**Calculated maximum gap near the Fermi level and distance to the site's neighbours of point defects in crystals that contain bismuth**

The table below lists the maximum gap near the Fermi level and distance to the site's neighbours of 12 point defects in crystals that contain bismuth, all calculated with PBEsol in VASP.

| crystal | crystal structure | defect | max. gap near the Fermi level (eV) | mean distance to neighbours (Å) |
|---|---|---|---|---|
| BiSb3Te2Se4 | – | I-doped, sheet, cell of 20 atoms | 0.699 | 3.193 |
| Bi2S2O | – | Sn-doped, sheet, cell of 20 atoms | 0.269 | 2.236 |
| Li6BiSb | R-3m | Mg-doped, −0.5% biaxial strain in the (0001) plane, cell of 32 atoms | 0.383 | 3.070 |
| BiSbTe3 | – | Se-doped, sheet, cell of 20 atoms | 0.757 | 2.840 |
| BiSbTeSe2 | – | 14.3% I, sheet | 0.774 | 3.315 |
| Sc2Ni2BiSb | R3m | 25% Se | 0.224 | 2.587 |
| ZnSnBi2O6 | R3 | Ti-doped, cell of 40 atoms | 2.488 | 2.092 |
| BaMg2Bi2 | P-3m1 | Se-doped, cell of 30 atoms | 0.450 | 2.832 |
| BiSbSe3 | – | I-doped, sheet, cell of 35 atoms | 0.575 | 3.188 |
| LiHf2BiO6 | R3 | Na-doped, cell of 40 atoms | 3.104 | 2.466 |
| BiSb3Te5Se | – | 10% P, sheet | 0.673 | 2.638 |
| Bi2Te3 | – | 25% Zn, sheet | 1.095 | 3.135 |

The maximum gap near the Fermi level ranges from 0.224 eV for Sc2Ni2BiSb with 25% Se to 3.104 eV for Na-doped LiHf2BiO6. If the crystals are sorted by distance to the site's neighbours, their maximum gap near the Fermi level shows no clear pattern. The mean maximum gap near the Fermi level is 1.954 eV for the 3 crystals that contain oxygen and 0.626 eV for all other crystals in the table.